### Table of volume per atom and maximum zone-centre phonon frequency without LO shift for crystals of space group P2_1/m

This table holds calculated volume per atom and maximum zone-centre phonon frequency without LO shift for 10 crystals of space group P2_1/m. The method is PET-OMAD-S, the program UPET.

| crystal | volume per atom (Å³) | max. phonon at Γ, no LO shift (cm⁻¹) |
|---|---|---|
| In6Se7 | 25.301 | 212.63 |
| Pt2TeS | 20.230 | 331.25 |
| Si2PbN4 | 12.968 | 995.07 |
| Ge3C | 17.221 | 674.24 |
| GeSn2P4 | 26.314 | 388.62 |
| Zr2SiGe | 17.795 | 382.74 |
| ZrTiSi2 | 15.977 | 421.29 |
| Si2GeSb4 | 31.345 | 342.39 |
| Si2CN4 | 9.009 | 1196.73 |
| SiGe2P4 | 22.169 | 493.10 |

At 31.345 Å³, the volume per atom of Si2GeSb4 is the largest in the table. At 9.009 Å³, that of Si2CN4 is the smallest. Volume per atom and maximum zone-centre phonon frequency without LO shift tend to move in opposite directions, a larger volume per atom mostly paired with a lower maximum zone-centre phonon frequency without LO shift. Against this tendency, GeSn2P4 has a larger volume per atom than Pt2TeS (26.314 Å³ against 20.230 Å³) and yet a higher maximum zone-centre phonon frequency without LO shift (388.62 cm⁻¹ against 331.25 cm⁻¹). One more counterexample is given by Si2GeSb4 and In6Se7. The volume per atom of Si2GeSb4, 31.345 Å³, is larger than the 25.301 Å³ of In6Se7, yet the maximum zone-centre phonon frequency without LO shift of Si2GeSb4, 342.39 cm⁻¹, is higher than the 212.63 cm⁻¹ of In6Se7. Averaged over the 5 crystals that contain germanium, the volume per atom is 22.969 Å³, against 16.697 Å³ for the others.